### How films with (010) faces differ in work function and surface energy

For 15 films with (010) faces, the work function and surface energy shown below come from calculations with PBEsol, run in Quantum ESPRESSO.

| crystal | crystal structure | film | work function (eV) | surface energy (J/m²) |
|---|---|---|---|---|
| Zr2HfTiN2(010) | Amm2 | 11.4 Å | 3.4 | 2.44 |
| Ta4WC5(010) | Immm | 4.4 Å | 3.6 | 1.88 |
| TiSi(010) | Cmmm | 22.7 Å | 3.7 | 1.38 |
| TiMo3CN(010) | Imm2 | 8.5 Å | 4.1 | 2.27 |
| SiGeSn2(010) | Fmm2 | 7.9 Å | 4.3 | 0.54 |
| InS(010) | Pnnm | 10.7 Å | 4.4 | 0.78 |
| TiMoSi2(010) | P2_1/m | 4.0 Å | 4.4 | 2.12 |
| GaInSb2(010) | Cm | 8.6 Å | 4.4 | 0.45 |
| CuPtSn2(010) | Pnnm | 14.1 Å | 4.4 | 1.06 |
| NiCu5(010) | C2/m | 11.3 Å | 4.6 | 1.98 |
| Ta3CN2(010) | Ama2 | 9.0 Å | 4.7 | 3.83 |
| PtIrSi2(010) | P2_1/m | 3.5 Å | 4.7 | 1.67 |
| TaW(010) | Cmm2 | 9.2 Å | 4.9 | 3.01 |
| HfVO4(010) | Cmmm | 13.2 Å | 5.1 | 0.64 |
| CrB4(010) | Pnnm | 8.2 Å | 5.9 | 4.49 |

Looking at surface energy alone, CrB4(010) leads with 4.49 J/m², and GaInSb2(010) trails with 0.45 J/m². In this table, surface energy and work function show no clear relation to each other.